## Overview of degree of spin polarisation near the Fermi level, density of states near the Fermi level and maximum atomic spin moment in crystals that contain silver

The table lists the degree of spin polarisation near the Fermi level, density of states near the Fermi level and maximum atomic spin moment of 9 crystals that contain silver, calculated with LDA in FLEUR MaX-R8.1. The crystal structures were relaxed with PBE before these calculations. Mean atomic masses are taken from the chemical formulas, not from the calculations.

```
crystal           mean atomic mass (u)  degree of spin polarisation (%)  DOS within 0.2 eV of the Fermi level (states/eV per atom)  max. spin moment of an atom (μB)
EuAgO2 (R-3m)                    72.96                              100                                                      1.233                              6.08
Mn2NiAg (P4/mmm)                 69.11                               60                                                      0.780                              3.49
CoAg2Au (Pmm2)                  117.91                               72                                                      1.058                              1.79
CoAg (WC type)                   83.40                               77                                                      1.370                              1.75
Co2NiAg (P4/mmm)                 71.11                               80                                                      1.533                              1.73
Co2AgIr (P3m1)                  104.49                                9                                                      0.916                              1.70
Co2AgRu (P3m1)                   81.70                                4                                                      0.997                              1.69
Co2Cu2Ag (R-3m)                  70.57                               47                                                      0.612                              1.64
NiAgPt2 (P4/mmm)                139.18                               12                                                      1.200                              0.49
```

At 6.08 μB, the maximum atomic spin moment of EuAgO2 is the largest in the set. The maximum atomic spin moment of NiAgPt2, 0.49 μB, is the smallest. Crystals with a larger maximum atomic spin moment tend to have a higher degree of spin polarisation near the Fermi level as well, though not without exception.

Compare Mn2NiAg and Co2NiAg: the maximum atomic spin moment is 3.49 μB for Mn2NiAg and 1.73 μB for Co2NiAg, so Mn2NiAg has the larger maximum atomic spin moment. Its degree of spin polarisation near the Fermi level is nevertheless lower, at 60 % against 80 %. A mean maximum atomic spin moment of 1.72 μB is found for the 6 crystals that contain cobalt. The other crystals average 3.35 μB. For Co2NiAg and Co2AgIr, the maximum atomic spin moment hardly differs (1.73 μB against 1.70 μB), whereas the degree of spin polarisation near the Fermi level differs markedly (80 % against 9 %).